The table below lists the maximum shift of a host atom and defect formation energy of 8 tantalum interstitials, all of which I calculated with MACE-MPA-0 in MACE.

<table>
<tr><th>crystal</th><th>crystal structure</th><th>defect</th><th>max. shift of a host atom (Å)</th><th>defect formation energy (eV)</th></tr>
<tr><td>Ta2O5</td><td>Pbam</td><td>Ta interstitial, cell of 29 atoms</td><td>0.7</td><td>13.02</td></tr>
<tr><td>Ta5NbN3</td><td>Cm</td><td>Ta interstitial, cell of 28 atoms</td><td>1.9</td><td>7.34</td></tr>
<tr><td>Ta</td><td>bcc</td><td>Ta interstitial, cell of 33 atoms</td><td>0.6</td><td>6.90</td></tr>
<tr><td>YTaO4</td><td>P2/c</td><td>Ta interstitial, cell of 25 atoms</td><td>0.4</td><td>5.38</td></tr>
<tr><td>TaNbP2</td><td>Cm</td><td>Ta interstitial, cell of 37 atoms</td><td>1.6</td><td>5.03</td></tr>
<tr><td>TaNbSi2C4</td><td>P3m1</td><td>Ta interstitial, cell of 33 atoms</td><td>1.7</td><td>2.30</td></tr>
<tr><td>Ta3NbN4O4</td><td>Cm</td><td>Ta interstitial, cell of 37 atoms</td><td>0.4</td><td>0.38</td></tr>
<tr><td>TaAsO5</td><td>P4/nmm</td><td>Ta interstitial, cell of 29 atoms</td><td>1.3</td><td>-1.02</td></tr>
</table>

I find the highest defect formation energy for the Ta interstitial in Ta2O5 and the lowest for the Ta interstitial in TaAsO5, at 13.02 eV and -1.02 eV respectively. I find no clear connection between defect formation energy and maximum shift of a host atom among these crystals.